For 12 crystals of four elements, the density, volume per atom and minimum optical phonon frequency were calculated with MACE-MPA-0. The calculations were performed with MACE 0.3.16, and the results are collected in the table.

```
crystal	structure	density (g/cm³)	volume per atom (Å³)	min. optical phonon at Γ (cm⁻¹)
YScAl2N4	Pmmm	4.5	11.2	-283.9
YAlGaN3	Imm2	5.6	11.2	-277.5
NaNbNCl	P-6m2	4.8	14.4	-109.1
ZnGe2SnO7	C2	5.3	12.7	-55.2
La2YSc3O9	P3m1	5.3	13.4	34.4
In3AsPN	Cm	5.5	23.3	43.1
GaInSbAs	P222_1	5.3	29.8	43.9
Hf2Si2SeS	P4mm	8.4	17.3	92.3
ZrHfGe2O8	C222	5.9	12.8	92.5
RuMoSiC	P3m1	8.3	11.9	98.6
HfTaNbC3	P3m1	11.6	11.6	104.7
Zr2HfTi3N6	Cm	7.5	10.9	109.5
```

The density is highest for HfTaNbC3 (11.6 g/cm³) and lowest for YScAl2N4 (4.5 g/cm³). The densities and minimum optical phonon frequencies in the table are broadly correlated: crystals with a higher density mostly show a higher minimum optical phonon frequency. Counter to this tendency, the minimum optical phonon frequency of YAlGaN3 (−277.5 cm⁻¹) is lower than that of La2YSc3O9 (34.4 cm⁻¹), even though the density of YAlGaN3 is higher (5.6 g/cm³ vs 5.3 g/cm³). The tendency is also not followed by Hf2Si2SeS and Zr2HfTi3N6. A higher density is computed for Hf2Si2SeS (8.4 g/cm³) than for Zr2HfTi3N6 (7.5 g/cm³), whereas the minimum optical phonon frequency of Hf2Si2SeS, 92.3 cm⁻¹, is lower than that of Zr2HfTi3N6, 109.5 cm⁻¹. The 4 crystals that contain hafnium have a mean density of 8.3 g/cm³, whereas the mean for the remaining crystals is 5.6 g/cm³. Imaginary phonon frequencies are listed as negative numbers in the table. Their presence shows that the structure is not stable in the given form.